**Minimum direct gap, electron affinity and ionisation energy of films that contain fluorine: calculated values**

The table below gives the minimum direct gap, electron affinity and ionisation energy of 14 films that contain fluorine, calculated with LDA in GPAW. All structures had first been relaxed with PBE, and the calculations were made on those.

<table>
<tr><th>crystal</th><th>crystal structure</th><th>film</th><th>minimum direct gap (eV)</th><th>electron affinity (eV)</th><th>ionisation energy (eV)</th></tr>
<tr><td>YTeF(100)</td><td>P4/nmm</td><td>10.1 Å</td><td>0.94</td><td>3.7</td><td>4.634</td></tr>
<tr><td>SnF2(001)</td><td>P4_12_12</td><td>10.6 Å</td><td>3.12</td><td>2.5</td><td>5.659</td></tr>
<tr><td>Al4As3F3(010)</td><td>Cm</td><td>7.9 Å</td><td>1.77</td><td>4.0</td><td>5.747</td></tr>
<tr><td>LiAgF2(100)</td><td>Pmn2_1</td><td>9.4 Å</td><td>1.50</td><td>5.3</td><td>6.330</td></tr>
<tr><td>BaClF(100)</td><td>P4/nmm</td><td>8.9 Å</td><td>5.07</td><td>1.5</td><td>6.602</td></tr>
<tr><td>PbF2(111)</td><td>fluorite</td><td>13.8 Å</td><td>4.06</td><td>2.7</td><td>6.665</td></tr>
<tr><td>SrPbF4(11-20)</td><td>R-3m</td><td>8.4 Å</td><td>4.76</td><td>2.0</td><td>6.715</td></tr>
<tr><td>RbAlF4(100)</td><td>P4/mbm</td><td>10.4 Å</td><td>5.64</td><td>1.9</td><td>7.546</td></tr>
<tr><td>CsKY2F8(11-20)</td><td>–</td><td>8 Å, Cs at the surface</td><td>6.34</td><td>1.4</td><td>7.692</td></tr>
<tr><td>SrCa2Br2F4(110)</td><td>–</td><td>10 Å, Br at the surface</td><td>3.89</td><td>3.9</td><td>7.752</td></tr>
<tr><td>KYF4(11-20)</td><td>–</td><td>8 Å, K at the surface</td><td>6.32</td><td>1.7</td><td>7.971</td></tr>
<tr><td>SrCa2F6(110)</td><td>–</td><td>10 Å, F at the surface</td><td>6.41</td><td>1.9</td><td>8.218</td></tr>
<tr><td>NaInF4(11-20)</td><td>R-3m</td><td>7.8 Å</td><td>4.11</td><td>4.5</td><td>8.457</td></tr>
<tr><td>KAlF4(100)</td><td>I-4m2</td><td>14.6 Å</td><td>5.89</td><td>3.3</td><td>9.220</td></tr>
</table>

The minimum direct gap is largest for SrCa2F6(110) and smallest for YTeF(100), at 6.41 eV and 0.94 eV. Crystals with a larger minimum direct gap tend, on the whole, to have a smaller electron affinity. An exception can be seen in NaInF4(11-20), whose minimum direct gap (4.11 eV) is larger than that of YTeF(100) (0.94 eV), while its electron affinity (4.5 eV) is larger than that of YTeF(100) (3.7 eV). Taking separately the 3 crystals that contain potassium, I find a mean minimum direct gap of 6.18 eV, compared with 3.75 eV for the other crystals. For PbF2(111) and NaInF4(11-20), the minimum direct gap hardly differs (4.06 eV against 4.11 eV), while the electron affinity differs clearly (2.7 eV against 4.5 eV).